## Elastic constant C44, Debye temperature, elastic constant C12 and maximum zone-centre phonon frequency without LO shift of crystals of space group P6_3/mmc

The table contains 9 crystals of space group P6_3/mmc. For each crystal it shows the elastic constant C44, Debye temperature, elastic constant C12 and maximum zone-centre phonon frequency without LO shift, calculated with MACE-MPA-0 in MACE 0.3.16.

```
crystal   C44 (GPa)  elastic Debye temperature (K)  C12 (GPa)  max. phonon at Γ, no LO shift (cm⁻¹)
Ti4Al3C6     143.14                          873.4      163.9                                   900
Nb2SiAs      136.45                          430.8       89.7                                   359
AlW4C3       125.70                          401.6      206.7                                   537
MgWN2         59.11                          456.0      136.9                                   550
Si            43.54                          583.5       58.1                                   420
GdZnTl        41.12                          225.6       35.8                                   164
SrSnPb        19.76                          135.1       26.2                                   124
La2MgPb       13.90                          142.8       30.8                                   206
LiGaC         11.72                          339.4      186.7                                   601
```

The elastic constant C44 and the Debye temperature tend to rise together: a higher elastic constant C44 usually goes with a higher Debye temperature. Nb2SiAs and Si do not follow this tendency. Nb2SiAs has the higher elastic constant C44 (136.45 GPa against 43.54 GPa), but its Debye temperature is lower (430.8 K against 583.5 K).